### A table of films with (110) faces with their minimum direct gap and electron affinity

The table below lists the minimum direct gap and electron affinity of 9 films with (110) faces, as calculated with HSE06@PBE in GPAW. Before these calculations, the structures were relaxed with a different method, PBEsol.

```
crystal           crystal structure                    film  minimum direct gap (eV)  electron affinity (eV)
InAlSb2(110)                  I-42d                   6.7 Å                      0.9                    4.45
ZnSnSb2(110)                      –  9 Å, Sb at the surface                      1.0                    4.27
Si(110)                     diamond         9.6 Å, H-capped                      1.7                    3.38
Y2Al3Ga5N10(110)                  –  10 Å, Y at the surface                      1.8                    3.94
GaAlP2(110)                   I-42d                   3.9 Å                      2.9                    3.47
ZnS(110)                zinc blende                  13.3 Å                      3.6                    3.30
MgSiN2(110)                   I-42d                   6.5 Å                      4.0                    2.51
CsCl(110)                 CsCl type                  23.0 Å                      5.7                    0.74
RbK2Cl3(110)                 I4/mmm                   9.5 Å                      6.1                    1.00
```

The minimum direct gap and the electron affinity tend to move in opposite directions: where the minimum direct gap is larger, the electron affinity is mostly smaller. Consider, as a counterexample, Y2Al3Ga5N10(110) and Si(110). The minimum direct gap is 1.8 eV for Y2Al3Ga5N10(110) and 1.7 eV for Si(110), whereas the electron affinity is 3.94 eV and 3.38 eV, so the electron affinity of Y2Al3Ga5N10(110) is larger despite its larger minimum direct gap.